## Crystals that contain bromine and their calculated volume per atom and maximum zone-centre phonon frequency without LO shift

The entries in the table are the volume per atom and maximum zone-centre phonon frequency without LO shift of 14 crystals that contain bromine, computed with MACE-MPA-0 in MACE.

| crystal | structure | volume per atom (Å³) | max. phonon at Γ, no LO shift (cm⁻¹) |
|---|---|---|---|
| NaMgHBr2 | Pmmm | 21.502 | 1451.7 |
| MgZnAsBr | R3m | 28.556 | 340.1 |
| NaCuBrCl | R3m | 23.834 | 192.9 |
| Tl2BrCl | P4/mmm | 31.697 | 124.7 |
| Ti2BrN | P-6m2 | 13.872 | 296.8 |
| K2RuBr3Cl3 | R3m | 30.462 | 281.1 |
| Cs2InAgBr6 | Fm-3m | 35.541 | 160.4 |
| MgVPBr | Pmm2 | 25.385 | 370.4 |
| Cs2InCuBr6 | I4/mmm | 35.383 | 255.1 |
| CsSnBr3 | cubic perovskite | 40.758 | 57.3 |
| Co2PBr | P-6m2 | 15.165 | 271.1 |
| LaSc2S4Br | P4/mmm | 30.114 | 255.8 |
| Cs2Pb2Br3Cl3 | P-4m2 | 40.810 | 226.6 |
| YAg3Br6 | Fm-3m | 33.887 | 200.5 |

As a rule, though not always, a crystal with a larger volume per atom has a lower maximum zone-centre phonon frequency without LO shift. K2RuBr3Cl3 and NaCuBrCl go against this trend. K2RuBr3Cl3 has the larger volume per atom of the two (30.462 Å³ against 23.834 Å³), yet its maximum zone-centre phonon frequency without LO shift, 281.1 cm⁻¹, is higher than that of NaCuBrCl, 192.9 cm⁻¹.